Given below: maximum atomic spin moment and substitution energy of 6 indium-doped crystals that contain oxygen. All values were calculated with PBEsol, using SIESTA 5.4.2.

```
crystal    crystal structure                             defect  max. spin moment of an atom (μB)  substitution energy (eV)
Sr2NiMoO6               I4/m         In-doped, cell of 40 atoms                             1.428                    -0.598
Hf2GeO6                 C222         In-doped, cell of 36 atoms                             0.178                     3.316
Si3SnO8                   C2         In-doped, cell of 24 atoms                             0.154                     6.860
SnO2                       –  In-doped, sheet, cell of 36 atoms                             0.144                     2.128
ZrHf3O8                 Pmm2         In-doped, cell of 24 atoms                             0.132                     8.343
Y2Si2O7               P2_1/m         In-doped, cell of 44 atoms                             0.123                     7.526
```

In most cases, the crystal with the higher substitution energy has the smaller maximum atomic spin moment. In-doped Hf2GeO6 and In-doped SnO2 go against this. In-doped Hf2GeO6 has the higher substitution energy (3.316 eV against 2.128 eV), yet its maximum atomic spin moment is larger: 0.178 μB against 0.144 μB. The largest maximum atomic spin moment belongs to In-doped Sr2NiMoO6, at 1.428 μB. The smallest belongs to In-doped Y2Si2O7, at 0.123 μB.

Defects: neutral. Reference for exchanged atoms: the pure elements.